Crystals of space group P31m: formation energy, density, volume per atom and shear modulus

The data set contains 8 crystals of space group P31m. For each, the formation energy, density, volume per atom and shear modulus were calculated with PET-MAD-S 1.6, using UPET 0.3.1.

| crystal | formation energy (eV/atom) | density (g/cm³) | volume per atom (Å³) | shear modulus (GPa) |
|---|---|---|---|---|
| Al6Sb3As2P | -0.39 | 3.8 | 25.7 | 33 |
| Sc2AlGa3As6 | -0.62 | 4.3 | 24.9 | 19 |
| Ga2InB3P3N3 | -0.44 | 4.7 | 12.4 | 92 |
| AlGa5As6 | -0.46 | 5.0 | 22.9 | 40 |
| Mg3Zn3CdHg5S12 | -0.81 | 5.2 | 23.5 | 18 |
| Al2Ga3InN6 | -0.90 | 5.5 | 11.6 | 106 |
| Zn5CdTe3Se3 | -0.70 | 5.5 | 26.6 | 23 |
| TaNb2V3N6 | -1.01 | 7.1 | 11.8 | 43 |

- Within the table, the shear modulus is highest for Al2Ga3InN6, at 106 GPa, and lowest for Mg3Zn3CdHg5S12, at 18 GPa.
- The shear modulus and the volume per atom broadly move in opposite directions: where the shear modulus is higher, the volume per atom is usually smaller.
- The tendency does not hold for Al6Sb3As2P and Mg3Zn3CdHg5S12. Although the shear modulus of Al6Sb3As2P is higher (33 GPa compared with 18 GPa), its volume per atom, 25.7 Å³, is larger than that of Mg3Zn3CdHg5S12, 23.5 Å³.